### Calculated band gap, mean nearest-neighbour distance and density of crystals that contain boron

The table below lists the band gap, mean nearest-neighbour distance and density of 10 crystals that contain boron, which we calculate with GFN1-xTB in tblite 0.8.0. The mean atomic mass is not a calculated result. It follows from the formula.

```
crystal         band gap (eV)  mean nearest-neighbour distance (Å)  density (g/cm³)  mean atomic mass (u)
B7SbP8 (P-6m2)          0.000                                1.923              2.8                  27.8
B3AsP2 (P3m1)           1.806                                1.990              3.8                  28.2
B8PN7 (Fmm2)            1.716                                1.488              2.3                  13.5
B2AsN (Pm)              0.000                                1.690              4.6                  27.6
B3PN2 (Cmcm)            0.801                                1.537              2.3                  15.2
AlB6As7 (Fmm2)          0.000                                1.957              4.1                  44.0
B3AsPN (Cm)             0.398                                1.766              4.1                  25.4
B2PN (Pm)               1.011                                1.565              2.2                  16.7
InB7P8 (P-6m2)          0.000                                1.932              2.6                  27.4
GaB4P5 (Cm)             1.171                                2.034              3.2                  26.8
```

Of all crystals in the table, GaB4P5 has the largest mean nearest-neighbour distance (2.034 Å) and B8PN7 the smallest (1.488 Å). Most crystals that have a higher mean atomic mass also show a larger mean nearest-neighbour distance. Compare B7SbP8 with GaB4P5: B7SbP8 has the higher mean atomic mass, 27.8 u against 26.8 u, while its mean nearest-neighbour distance of 1.923 Å is smaller than the 2.034 Å of GaB4P5.